Here I collect 11 crystals of space group R3m together with their elastic constant C13, elastic constant C11 and elastic constant C44. All values come from my own PET-MAD-S 1.6 calculations in UPET 0.3.1.

\begin{tabular}{lrrr}
\hline
crystal & C13 (GPa) & C11 (GPa) & C44 (GPa) \\
\hline
MgRuP2 & 54 & 115 & 2 \\
LiPTe2 & 9 & 23 & 4 \\
LiCuHBr & 18 & 52 & 9 \\
Mg2Cd2HgSe5 & 33 & 72 & 14 \\
Cd2SnPb2Te5 & 32 & 62 & 21 \\
Cd2SnPb2Se5 & 42 & 81 & 27 \\
Cd2SnPb2S5 & 49 & 90 & 29 \\
Al3Ga4As4P3 & 34 & 136 & 38 \\
Al7InP8 & 39 & 145 & 39 \\
SiSnC3 & 78 & 303 & 98 \\
Si7SnC8 & 58 & 432 & 131 \\
\hline
\end{tabular}

On the whole, crystals with a higher elastic constant C44 also have a higher elastic constant C11, though the rule is not strict. Not every pair fits. For Cd2SnPb2Te5 and MgRuP2 the elastic constant C44 is 21 GPa and 2 GPa, the elastic constant C11 62 GPa and 115 GPa, so Cd2SnPb2Te5 has the lower elastic constant C11 in spite of its higher elastic constant C44. Of the crystals in the table, Si7SnC8 has the highest elastic constant C44 (131 GPa) and MgRuP2 the lowest (2 GPa).